Crystals of space group R-3m: band gaps

Using GPAW with MS2, we computed the band gaps of 7 crystals of space group R-3m. The results are listed in the table. Before these calculations, all structures had been relaxed with r2SCAN. Unlike the other columns, the mean atomic mass did not come from the calculations, since it follows from the formula alone.

```
crystal,mean atomic mass (u),band gap (eV)
Bi,208.98,0.00
Cs4HgP2,113.45,1.13
AgBiS2,95.24,0.57
Rb4HgP2,86.34,1.11
K4HgP2,59.85,1.32
LaCuO2,58.61,2.61
Na4HgP2,50.64,1.21
```

Crystals with a larger band gap tended to have a lower mean atomic mass. The trend was broken by Cs4HgP2 and AgBiS2: although the band gap of Cs4HgP2 (1.13 eV) was larger than that of AgBiS2 (0.57 eV), its mean atomic mass (113.45 u) was higher than that of AgBiS2 (95.24 u). The largest band gap in the table was found for LaCuO2, at 2.61 eV, while the smallest band gap was that of Bi, at 0.00 eV. Going down the group in the series Na4HgP2 1.21 eV, K4HgP2 1.32 eV, Rb4HgP2 1.11 eV, Cs4HgP2 1.13 eV, the band gap neither rose nor fell all the way.